Data on lattice parameter a and Debye temperature for crystals with the wurtzite structure

The table lists lattice parameter a and Debye temperature for 14 crystals with the wurtzite structure, calculated with PBEsol in GPAW.

```
crystal  a (Å)  elastic Debye temperature (K)
CdTe      4.57                         160.23
GaSb      4.31                         250.15
InP       4.15                         293.51
CdSe      4.30                         182.33
CdO       3.62                         208.10
SiC       3.08                        1136.00
BeTe      3.95                         329.31
InSb      4.58                         193.92
HgS       4.17                         162.97
ZnO       3.23                         390.13
InN       3.53                         373.74
GeSn      4.31                         259.96
GePb      4.44                         174.52
HgTe      4.60                         135.88
```

The lattice parameter a is largest for HgTe (4.60 Å) and smallest for SiC (3.08 Å). The table shows a tendency for the Debye temperature to be lower in crystals whose lattice parameter a is larger. Against the trend, InSb, although its lattice parameter a (4.58 Å) is larger than that of HgS (4.17 Å), has a Debye temperature of 193.92 K, which is higher than the 162.97 K of HgS. A further exception is InP: its lattice parameter a is larger than that of CdO (4.15 Å against 3.62 Å), yet its Debye temperature is higher (293.51 K against 208.10 K).